This table gives calculated values of the electron affinity, minimum direct gap, ionisation energy and surface energy for 6 films that contain oxygen, obtained with PBEsol in VASP 6.6.1.

| crystal | crystal structure | film | electron affinity (eV) | minimum direct gap (eV) | ionisation energy (eV) | surface energy (J/m²) |
|---|---|---|---|---|---|---|
| MgSiO3(001) | C2/c | 4.9 Å | 2.42 | 3.4 | 5.8 | 1.097 |
| RbAuO2(100) | Cmcm | 9.4 Å | 2.50 | 1.4 | 3.6 | 0.185 |
| ScZnAlO4(11-20) | R3m | 4.9 Å | 3.43 | 2.5 | 5.9 | 0.789 |
| HfTiO4(100) | Pmn2_1 | 7.8 Å | 3.51 | 3.9 | 7.4 | 0.541 |
| MgZn2O3(100) | C2 | 9.7 Å | 3.90 | 1.7 | 5.6 | 1.221 |
| ZrTiO4(100) | C2 | 7.3 Å | 4.51 | 3.1 | 7.6 | 0.953 |

There is a general tendency for the ionisation energy to be higher where the minimum direct gap is larger. MgSiO3(001) and ScZnAlO4(11-20) run against this tendency. Although the minimum direct gap of MgSiO3(001) is larger, 3.4 eV as against 2.5 eV, its ionisation energy (5.8 eV) is lower than that of ScZnAlO4(11-20) (5.9 eV).